Below you'll find band gap, volume per atom, density of states near the Fermi level and formation energy for 19 crystals of four elements. These are calculated values (r2SCAN, run in the unnamed plane-wave code).

| crystal | structure | band gap (eV) | volume per atom (Å³) | DOS within 0.2 eV of the Fermi level (states/eV per atom) | formation energy (eV/atom) |
|---|---|---|---|---|---|
| Al6CoNiRu | Imm2 | 0.0 | 15.449 | 0.5 | −0.3230 |
| TiNbPb2O6 | P4/mmm | 0.0 | 12.807 | 0.2 | −2.3708 |
| ZrTiSi3Ge | C2 | 0.0 | 15.775 | 0.3 | −0.4658 |
| TaW2MoC4 | Pmm2 | 0.0 | 10.649 | 0.3 | −0.2478 |
| CrAlWC | P6_3mc | 0.0 | 12.117 | 0.6 | −0.0552 |
| YAg2B2C | I4/mmm | 0.0 | 13.732 | 0.2 | −0.1353 |
| Ga2InBAs4 | P3m1 | 0.0 | 21.845 | 0.0 | −0.1254 |
| TaCr3CN3 | P3m1 | 0.0 | 8.870 | 0.4 | −0.4403 |
| Zr2MoC2N | P3m1 | 0.0 | 11.878 | 0.3 | −0.9041 |
| CuAuPd2Sn | P3m1 | 0.0 | 17.868 | 0.4 | −0.1288 |
| Sr2NbSbO6 | Pmm2 | 0.0 | 16.935 | 0.3 | −2.4890 |
| TiRuPb2O6 | I4/m | 0.0 | 12.242 | 0.2 | −1.8352 |
| LiNb2BiO6 | P4/mmm | 0.0 | 12.849 | 0.4 | −2.1740 |
| CdCuGe2P4 | I-4 | 0.0 | 20.457 | 0.5 | −0.0951 |
| TaWMoP3 | R3 | 0.0 | 14.870 | 0.5 | −0.7032 |
| NbNiSi2Ge2 | C2 | 0.0 | 14.677 | 0.6 | 0.0753 |
| TaMoCO | P3m1 | 0.0 | 10.900 | 0.5 | −0.8623 |
| La2NiSiTe6 | P4/mmm | 0.0 | 28.796 | 0.5 | −0.6183 |
| TiWSiC | R3m | 0.0 | 13.030 | 0.7 | −0.3614 |

As far as this table goes, the volume per atom doesn't follow the formation energy in any consistent way. La2NiSiTe6 has the largest volume per atom in the table (28.796 Å³), and TaCr3CN3 has the smallest volume per atom (8.870 Å³).

Whether each of these crystals can actually be made isn't something these calculations reveal, and some of them exist only on paper.